**Results for crystals of four elements: formation energy, mean nearest-neighbour distance and density**

We calculated the formation energy, mean nearest-neighbour distance and density of 10 crystals of four elements with PET-OMat-S+D3(BJ). The runs were done in UPET 0.3.1. The table below collects the results.

| crystal | structure | formation energy (eV/atom) | mean nearest-neighbour distance (Å) | density (g/cm³) |
|---|---|---|---|---|
| YGa2InN4 | I-4 | -0.662 | 2.0319 | 5.94 |
| HfSn3Se5S3 | Pm | -0.675 | 2.6263 | 5.83 |
| GeSn3Se4S4 | P3m1 | -0.381 | 2.5703 | 5.17 |
| AlGaInSb3 | Pm | -0.046 | 2.6858 | 5.17 |
| AlGa4In3Se8 | P3m1 | -0.526 | 2.5420 | 5.08 |
| Al2Ga5InAs8 | Cm | -0.290 | 2.4659 | 4.92 |
| Ga2B3PN4 | Imm2 | -0.498 | 1.7606 | 4.76 |
| AlInAsP | Pm | -0.317 | 2.4362 | 4.27 |
| MgZn3SeS3 | R3m | -0.957 | 2.3669 | 3.92 |
| Na2La2BiCl5 | I4/mmm | -1.854 | 2.8890 | 3.46 |

The formation energy and the density show no clear relation in this table. At 5.94 g/cm³, YGa2InN4 shows the highest density of the set. Na2La2BiCl5 shows the lowest, with 3.46 g/cm³.